Crystals that contain phosphorus: calculated mean nearest-neighbour distance and density

For 10 crystals that contain phosphorus, the mean nearest-neighbour distance and density listed in the table are results of calculations carried out with UPET 0.3.1 at the PET-MAD-S 1.6 level. Mean atomic masses are included for reference and follow from the formulas rather than from any calculation.

| crystal | structure | mean atomic mass (u) | mean nearest-neighbour distance (Å) | density (g/cm³) |
|---|---|---|---|---|
| AlSiP | R3m | 28.7 | 2.338 | 2.315 |
| Ag5PS4ICl | Pm | 71.7 | 2.369 | 5.230 |
| AlGaInP3 | Cm | 50.7 | 2.390 | 3.828 |
| Ta2Nb2P3N | C2 | 81.8 | 2.433 | 9.273 |
| GaIn2P3 | P3m1 | 65.4 | 2.455 | 4.545 |
| TaWMo3P5 | P3m1 | 80.8 | 2.464 | 9.123 |
| LiYCu2P2 | P-3m1 | 47.5 | 2.464 | 5.264 |
| CdPbP2 | I-42d | 95.4 | 2.585 | 5.864 |
| NaScAg2P2 | P-62m | 57.6 | 2.661 | 5.227 |
| Rb4ZnP2 | R-3m | 67.0 | 2.917 | 2.907 |

AlSiP has the lowest density in the table, 2.315 g/cm³, whereas that of Ta2Nb2P3N, 9.273 g/cm³, is the highest. The data suggest that the mean atomic mass is generally higher in crystals whose density is higher. A counterexample is provided by LiYCu2P2, whose density is higher than that of Rb4ZnP2 (5.264 g/cm³ against 2.907 g/cm³) while its mean atomic mass is lower (47.5 u against 67.0 u). The heavier atoms of Rb4ZnP2 are more than offset by the larger space each occupies, 38.3 Å³ compared with 15.0 Å³ for LiYCu2P2, and this is why Rb4ZnP2 is the less dense of the two.